Below are calculated formation energy, volume per atom and density for 12 crystals of space group Pmmn. The calculations used PET-MAD-S 1.6 and ran in UPET.

```
crystal	formation energy (eV/atom)	volume per atom (Å³)	density (g/cm³)
BaSrCl4	-2.92	30.7	3.31
InAu3	-0.13	18.7	15.70
Au3Pd	-0.06	17.1	16.90
TiAl2	-0.20	16.3	3.45
Li2Al3Ag3	-0.13	16.0	5.43
RbAlF4	-3.67	13.6	3.82
ScInN2	-1.07	11.9	6.54
ScGaN2	-1.20	10.4	5.71
ScTiN2	-2.12	10.4	4.84
Ti2NbN3	-1.72	9.9	6.42
Ti2CN	-1.57	9.9	5.12
WMoB8	-0.19	8.4	7.22
```

At the top for density stands Au3Pd, with 16.90 g/cm³. At the bottom stands BaSrCl4, with 3.31 g/cm³. There is a clear trend. A higher formation energy tends to come with a higher density. A few crystals may break it. Not every crystal fits. TiAl2 has a higher formation energy than Ti2NbN3, -0.20 eV/atom against -1.72 eV/atom. Yet its density is lower, 3.45 g/cm³ against 6.42 g/cm³. A further case involves Li2Al3Ag3 and ScInN2. With a formation energy of -0.13 eV/atom, Li2Al3Ag3 is ahead of ScInN2, which has -1.07 eV/atom. But the density of Li2Al3Ag3 comes to 5.43 g/cm³, and that of ScInN2 to 6.54 g/cm³. So the density of Li2Al3Ag3 is lower.